**Calculated work function, surface energy and band gap of films that contain magnesium**

Below are the work function, surface energy and band gap of 16 films that contain magnesium. They come from r2SCAN calculations in GPAW.

<table>
<tr><th>crystal</th><th>crystal structure</th><th>film</th><th>work function (eV)</th><th>surface energy (J/m²)</th><th>band gap (eV)</th></tr>
<tr><td>MgZn2CdO4(010)</td><td>Amm2</td><td>11.8 Å</td><td>5.423</td><td>2.60</td><td>0.0</td></tr>
<tr><td>MgZnO2(010)</td><td>Cmmm</td><td>7.8 Å</td><td>5.148</td><td>3.48</td><td>0.0</td></tr>
<tr><td>MgAlB4(100)</td><td>Immm</td><td>6.1 Å</td><td>4.652</td><td>2.63</td><td>0.0</td></tr>
<tr><td>MgIr2Si(110)</td><td>Heusler</td><td>6.3 Å</td><td>4.407</td><td>1.51</td><td>0.0</td></tr>
<tr><td>MgAl2Cu(001)</td><td>Cmcm</td><td>10.6 Å</td><td>4.271</td><td>1.56</td><td>0.0</td></tr>
<tr><td>MgGaAu2(10-10)</td><td>P6_3/mmc</td><td>3.8 Å</td><td>4.260</td><td>1.22</td><td>0.0</td></tr>
<tr><td>MgAl2AgAu2(10-10)</td><td>P-3m1</td><td>3.9 Å</td><td>4.107</td><td>1.15</td><td>0.0</td></tr>
<tr><td>MgGaIn2(110)</td><td>I-4m2</td><td>4.4 Å</td><td>4.060</td><td>0.59</td><td>0.0</td></tr>
<tr><td>MgReN2(11-20)</td><td>P6_3/mmc</td><td>4.3 Å</td><td>4.048</td><td>1.83</td><td>0.0</td></tr>
<tr><td>MgAlPt2(001)</td><td>P2_1</td><td>14.9 Å</td><td>4.047</td><td>1.23</td><td>0.0</td></tr>
<tr><td>Mg2Ge(311)</td><td>antifluorite</td><td>9.6 Å</td><td>4.023</td><td>1.30</td><td>0.0</td></tr>
<tr><td>MgSc2Ga2(100)</td><td>P4/mbm</td><td>7.2 Å</td><td>3.672</td><td>1.55</td><td>0.0</td></tr>
<tr><td>Mg2Cu(010)</td><td>Fddd</td><td>4.5 Å</td><td>3.644</td><td>1.05</td><td>0.0</td></tr>
<tr><td>Mg2Sc(10-10)</td><td>P6_3/mmc</td><td>8.3 Å</td><td>3.566</td><td>0.92</td><td>0.0</td></tr>
<tr><td>MgZr(11-20)</td><td>R-3m</td><td>9.1 Å</td><td>3.332</td><td>1.40</td><td>0.0</td></tr>
<tr><td>BaMg2(10-10)</td><td>P6_3/mmc</td><td>5.7 Å</td><td>2.373</td><td>0.47</td><td>0.0</td></tr>
</table>

The surface energy largely follows the work function. Crystals with a larger work function mostly show a higher surface energy. An exception is MgGaIn2(110). Its work function of 4.060 eV is larger than the 3.332 eV of MgZr(11-20). Its surface energy of 0.59 J/m² is lower than the 1.40 J/m² of MgZr(11-20). Likewise, MgGaAu2(10-10) has a larger work function than MgSc2Ga2(100) (4.260 eV vs. 3.672 eV) but a lower surface energy (1.22 J/m² vs. 1.55 J/m²). The surface energy is highest for MgZnO2(010), at 3.48 J/m², and lowest for BaMg2(10-10), at 0.47 J/m². Compare MgGaIn2(110) and MgReN2(11-20). Their work functions, 4.060 eV and 4.048 eV, are almost equal. Their surface energies, 0.59 J/m² and 1.83 J/m², are clearly different.